Calculated mean nearest-neighbour distance, electron affinity, band gap and surface energy for films with (10-10) faces

Each row of the table is one of 7 films with (10-10) faces. The columns hold mean nearest-neighbour distance, electron affinity, band gap and surface energy. These were obtained from calculations with PBEsol in GPAW 26.7.0.

| crystal | crystal structure | film | mean nearest-neighbour distance (Å) | electron affinity (eV) | band gap (eV) | surface energy (J/m²) |
|---|---|---|---|---|---|---|
| BaNaBi(10-10) | P-62m | 7.4 Å | 3.2874 | 2.6 | 0.3 | 0.56 |
| BP(10-10) | wurtzite | 16.5 Å | 1.9261 | 4.5 | 0.4 | 1.68 |
| ZnS(10-10) | P6_3mc | 4.4 Å | 2.1776 | 4.2 | 0.8 | 0.89 |
| ZnHgSe2(10-10) | P6_3mc | 3.6 Å | 2.4249 | 4.4 | 1.0 | 0.24 |
| CdTe(10-10) | wurtzite | 11.9 Å | 2.7575 | 4.0 | 1.2 | 0.25 |
| HgS(10-10) | P3_221 | 11.9 Å | 2.3600 | 4.4 | 1.5 | 0.37 |
| KTlCl2(10-10) | P-3m1 | 7.5 Å | 2.9619 | 2.4 | 3.7 | 0.14 |

Crystals with a larger electron affinity mostly have a smaller mean nearest-neighbour distance. Compare ZnHgSe2(10-10) with ZnS(10-10). The electron affinity is 4.4 eV for ZnHgSe2(10-10) and 4.2 eV for ZnS(10-10), so it is larger for ZnHgSe2(10-10). The mean nearest-neighbour distance is 2.4249 Å for ZnHgSe2(10-10) and 2.1776 Å for ZnS(10-10), which is larger for ZnHgSe2(10-10). The electron affinity ranges from 2.4 eV for KTlCl2(10-10) to 4.5 eV for BP(10-10).